## The density, product of resistivity and mean free path, volume per atom and basal-plane Drude plasma energy of crystals of three elements

The following table gathers the density, product of resistivity and mean free path, volume per atom and basal-plane Drude plasma energy of 10 crystals of three elements. All values come from calculations with r2SCAN, carried out in VASP.

| crystal | structure | density (g/cm³) | resistivity × mean free path (×10⁻¹⁶ Ω m²) | volume per atom (Å³) | basal-plane Drude plasma energy (eV) |
|---|---|---|---|---|---|
| Zr2NbN3 | P-3m1 | 7.6 | 7.17 | 11.597 | 8.22 |
| Al4CuPt | I422 | 6.7 | 9.70 | 15.230 | 7.19 |
| ZrWGe2 | P-6m2 | 9.4 | 10.29 | 18.522 | 4.52 |
| Cu2AgPt | I4/mmm | 12.9 | 10.94 | 13.860 | 6.21 |
| LaAl2As2 | P-3m1 | 5.0 | 12.44 | 22.653 | 5.34 |
| WSiC2 | R3m | 8.4 | 16.00 | 11.639 | 3.90 |
| Ti2AlCu | P3m1 | 5.0 | 18.22 | 15.423 | 3.39 |
| Ru2SiGe3 | P3m1 | 7.3 | 20.33 | 16.956 | 3.30 |
| NbVC | P3m1 | 6.9 | 24.21 | 12.502 | 2.69 |
| In2SbN | R3m | 6.3 | 26.73 | 24.123 | 3.94 |

The product of resistivity and mean free path ranges from 7.17 ×10⁻¹⁶ Ω m² for Zr2NbN3 up to 26.73 ×10⁻¹⁶ Ω m² for In2SbN. In most cases, a crystal with a higher basal-plane Drude plasma energy has a smaller product of resistivity and mean free path, though this should be read as a tendency rather than a strict rule. Looking closely, In2SbN and Ti2AlCu do not fit the pattern. The basal-plane Drude plasma energy is 3.94 eV for In2SbN and 3.39 eV for Ti2AlCu, while the product of resistivity and mean free path is 26.73 ×10⁻¹⁶ Ω m² for In2SbN and 18.22 ×10⁻¹⁶ Ω m² for Ti2AlCu, so the product of resistivity and mean free path of In2SbN is larger. The crystals WSiC2 and In2SbN have nearly the same basal-plane Drude plasma energy, 3.90 eV and 3.94 eV, yet their product of resistivity and mean free path differs clearly, at 16.00 ×10⁻¹⁶ Ω m² for WSiC2 and 26.73 ×10⁻¹⁶ Ω m² for In2SbN.